Each row of the table is one of 15 crystals of space group Cm, and the columns give its Debye temperature and minimum optical phonon frequency. The numbers were calculated in UPET with PET-OMAD-S.

| crystal | elastic Debye temperature (K) | min. optical phonon at Γ (cm⁻¹) |
|---|---|---|
| MgCd7Te5Se3 | 162 | 26 |
| Al2In4Sb2AsP3 | 259 | 33 |
| AlIn5Sb4As2 | 207 | 33 |
| Ge11Sn | 296 | 40 |
| Ga6Sb5As | 246 | 40 |
| Zn4TeSe2S | 270 | 47 |
| Al5SbAs3P | 360 | 62 |
| AlGa4As2P3 | 372 | 67 |
| WSiSn | 421 | 75 |
| Y2GaN3 | 368 | 75 |
| AlGaIn4N6 | 450 | 83 |
| Si5SnC2 | 535 | 92 |
| Ti4Al3Mo | 457 | 97 |
| TiTa4NbC6 | 542 | 100 |
| WMo2N3 | 645 | 128 |

As a rule, the minimum optical phonon frequency is higher where the Debye temperature is higher. This is a tendency, not a strict law. Al2In4Sb2AsP3 and Ga6Sb5As are an example where the tendency fails: the Debye temperature of Al2In4Sb2AsP3 is higher (259 K against 246 K), and still its minimum optical phonon frequency, 33 cm⁻¹, is lower than the 40 cm⁻¹ found for Ga6Sb5As.